Overview of electron affinity, ionisation energy and minimum direct gap in films that contain oxygen

The following 10 films that contain oxygen were calculated with r2SCAN in VASP. The table gives their electron affinity, ionisation energy and minimum direct gap. Geometries come from a prior relaxation with PBEsol.

| crystal | crystal structure | film | electron affinity (eV) | ionisation energy (eV) | minimum direct gap (eV) |
|---|---|---|---|---|---|
| ZrHfO4(110) | I4_1/a | 7.1 Å | 2.017 | 6.08 | 4.129 |
| Bi2O3(0001) | R-3c | 6.9 Å | 1.707 | 4.16 | 2.453 |
| SiGeO4(001) | P-42_1m | 11.2 Å | 5.263 | 6.78 | 1.513 |
| NbNO(010) | P2_1/c | 7.5 Å | 2.033 | 3.14 | 1.104 |
| Hf3SiO8(010) | Cmmm | 9.9 Å | 4.752 | 7.45 | 2.698 |
| HfTiO4(010) | P2_1/m | 5.8 Å | 3.289 | 7.93 | 4.653 |
| TiZnO3(0001) | R-3 | 9.2 Å | 3.187 | 6.74 | 3.631 |
| CdO(110) | – | 9 Å, Cd at the surface | 5.130 | 5.89 | 0.758 |
| K2PdO2(010) | Immm | 10.5 Å | 1.558 | 1.99 | 0.545 |
| SrZrO3(100) | Pnma | 5.8 Å | 1.407 | 5.28 | 3.956 |

At 5.263 eV, the electron affinity of SiGeO4(001) is the largest in the set. The electron affinity of SrZrO3(100), 1.407 eV, is the smallest. In general, a larger electron affinity goes with a higher ionisation energy in this table. SiGeO4(001) is an exception to this: its electron affinity is larger than that of HfTiO4(010) (5.263 eV against 3.289 eV), yet its ionisation energy is lower (6.78 eV against 7.93 eV). The comparison of NbNO(010) with SrZrO3(100) gives another exception. Although NbNO(010) has a larger electron affinity (2.033 eV versus 1.407 eV), its ionisation energy is lower: 3.14 eV against 5.28 eV for SrZrO3(100). Despite a similar electron affinity of 2.017 eV for ZrHfO4(110) and 2.033 eV for NbNO(010), the two differ in ionisation energy: 6.08 eV against 3.14 eV.